**Lattice parameter a and bulk modulus of crystals of the Cu3Au type**

For 6 crystals of the Cu3Au type the table gives lattice parameter a and bulk modulus, each value calculated at the r2SCAN level with VASP 6.6.1.

```
crystal	a (Å)	bulk modulus (GPa)
InCu3	3.8133	129.74
InAu3	4.1929	128.64
NbCd3	4.2794	106.49
InAg3	4.1906	92.95
CaCd3	4.6144	41.42
SrPb3	5.0097	39.61
```

If you run down the column, InCu3 has the highest bulk modulus at 129.74 GPa, and SrPb3 has the lowest at 39.61 GPa. If you sort by bulk modulus, the lattice parameters a tend to drop as you go, so a higher bulk modulus mostly goes with a smaller lattice parameter a. An exception is InAu3: its bulk modulus is higher than that of InAg3 (128.64 GPa against 92.95 GPa), yet its lattice parameter a is larger (4.1929 Å against 4.1906 Å). The series InCu3 129.74 GPa, InAg3 92.95 GPa, InAu3 128.64 GPa swaps a single element for the next one down its group, yet the bulk modulus follows no steady direction. The mean bulk modulus is 117.11 GPa for the 3 crystals that contain indium and 62.51 GPa for all the rest.